### Computed Young's modulus, effective electron mass, Poisson's ratio and bulk modulus for crystals that contain tin

Using r2SCAN+rVV10 in VASP 6.6.1, we calculated the Young's modulus, effective electron mass, Poisson's ratio and bulk modulus of 7 crystals that contain tin, and the results are listed below.

\begin{tabular}{lrrrr}
\hline
crystal & Young's modulus (GPa) & electron mass (mₑ) & Poisson's ratio & bulk modulus (GPa) \\
\hline
SnPbI4 (R-3m) & 18 & 0.360 & 0.2868 & 14 \\
SnPbBr4 (R-3m) & 18 & 0.450 & 0.3185 & 17 \\
SnO (Pmn2\_1) & 38 & 0.340 & 0.2131 & 22 \\
SnSe (Pnma) & 48 & 0.220 & 0.2348 & 30 \\
SnS (Pnma) & 52 & 0.238 & 0.2275 & 32 \\
PtSnS4 (P3m1) & 66 & 0.527 & 0.2458 & 43 \\
Si3SnO6 (R3) & 81 & 1.430 & 0.2927 & 65 \\
\hline
\end{tabular}

The table spans effective electron mass values from 0.220 mₑ for SnSe up to 1.430 mₑ for Si3SnO6. On the whole, Poisson's ratio and effective electron mass go together here: where the Poisson's ratio is higher, the effective electron mass is usually larger too. Counterexample: SnSe, Poisson's ratio 0.2348, effective electron mass 0.220 mₑ, against SnO, Poisson's ratio 0.2131, effective electron mass 0.340 mₑ. The Poisson's ratio is higher for SnSe, the effective electron mass smaller.